## Minimum direct gaps for a set of crystals of space group Cmmm that contain oxygen

Using r2SCAN+rVV10 in VASP, we obtained the minimum direct gaps of 8 crystals of space group Cmmm that contain oxygen. The table shows them. The column for mean atomic mass is derived from the formula rather than calculated.

<table>
<tr><th>crystal</th><th>mean atomic mass (u)</th><th>minimum direct gap (eV)</th></tr>
<tr><td>Mg3ZnO4</td><td>25</td><td>4.252</td></tr>
<tr><td>Ta2O5</td><td>63</td><td>3.282</td></tr>
<tr><td>SnSiO4</td><td>35</td><td>3.026</td></tr>
<tr><td>Zr2TiPb3O9</td><td>66</td><td>2.925</td></tr>
<tr><td>ZrSnO4</td><td>46</td><td>2.808</td></tr>
<tr><td>HfGe3O8</td><td>44</td><td>2.600</td></tr>
<tr><td>Ge3SnO8</td><td>39</td><td>1.964</td></tr>
<tr><td>GeSnO4</td><td>43</td><td>1.772</td></tr>
</table>

No clear trend connects the minimum direct gap with the mean atomic mass in this set. On average, the minimum direct gap is 2.112 eV for the 3 crystals that contain germanium. For the rest, it is 3.259 eV.